Computed values of Fermi velocity and net spin moment per atom across crystals of space group P3m1

The table below lists the Fermi velocity and net spin moment per atom of 13 crystals of space group P3m1, calculated with PBEsol in GPAW.

| crystal | mean Fermi velocity (×10⁵ m/s) | net moment per atom (μB) |
|---|---|---|
| NbCrN2 | 3.36 | 0.32 |
| MnCrBiP | 2.82 | 1.19 |
| MnMoAsP | 3.27 | 0.43 |
| NiAuPd2 | 2.37 | 0.31 |
| NiCu | 2.53 | 0.21 |
| VSiSnC | 2.37 | 0.77 |
| MnSnSbN | 3.46 | 0.74 |
| Mn2NCl | 1.92 | 0.69 |
| AlCoCuIr | 2.33 | 0.29 |
| MnCoTeSe | 3.03 | 0.76 |
| MnCrSbP | 2.56 | 1.11 |
| Mn2SeS | 1.76 | 2.45 |
| InCoAu2 | 2.84 | 0.38 |

The highest Fermi velocity in the table belongs to MnSnSbN (3.46 ×10⁵ m/s), the lowest to Mn2SeS (1.76 ×10⁵ m/s). In this table, the net spin moment per atom shows no clear dependence on the Fermi velocity. Although the Fermi velocity is almost identical for NiCu (2.53 ×10⁵ m/s) and MnCrSbP (2.56 ×10⁵ m/s), the net spin moment per atom is 0.21 μB for the former and 1.11 μB for the latter. Calculations of this kind do not establish whether all of these crystals can be synthesised, and some of them exist only on paper.